Crystals of space group I4/mmm that contain carbon: mean nearest-neighbour distance and density

The following table gives mean nearest-neighbour distance and density for each of 16 crystals of space group I4/mmm that contain carbon, as calculated at the MACE-MPA-0 level in MACE.

| crystal | mean nearest-neighbour distance (Å) | density (g/cm³) |
|---|---|---|
| HfW2CN2 | 2.168 | 15.0 |
| Hf5C2N3 | 2.255 | 13.3 |
| Hf2TaC3 | 2.264 | 13.2 |
| Ta2NbC3 | 2.230 | 12.0 |
| Hf4NbC5 | 2.290 | 11.7 |
| Hf4VC5 | 2.215 | 11.4 |
| TiTa2C3 | 2.193 | 11.4 |
| LaPt2B2C | 1.971 | 11.3 |
| PaC2 | 1.692 | 10.7 |
| HfNb2CN2 | 2.209 | 9.8 |
| HfTi2C3 | 2.151 | 7.7 |
| ZrNb2CN2 | 2.228 | 7.5 |
| MoC2 | 1.694 | 7.2 |
| TiNb2CN2 | 2.131 | 7.1 |
| Ti5C2N3 | 2.108 | 5.1 |
| MgC2 | 1.574 | 2.2 |

Of all entries, MgC2 shows the smallest mean nearest-neighbour distance, 1.574 Å, and Hf4NbC5 the largest, 2.290 Å. When the crystals are compared pairwise, the one with the higher density mostly has the larger mean nearest-neighbour distance too. Against this trend, HfW2CN2 has a higher density than Hf4NbC5 (15.0 g/cm³ versus 11.7 g/cm³), and still the mean nearest-neighbour distance of HfW2CN2 is smaller: 2.168 Å against 2.290 Å.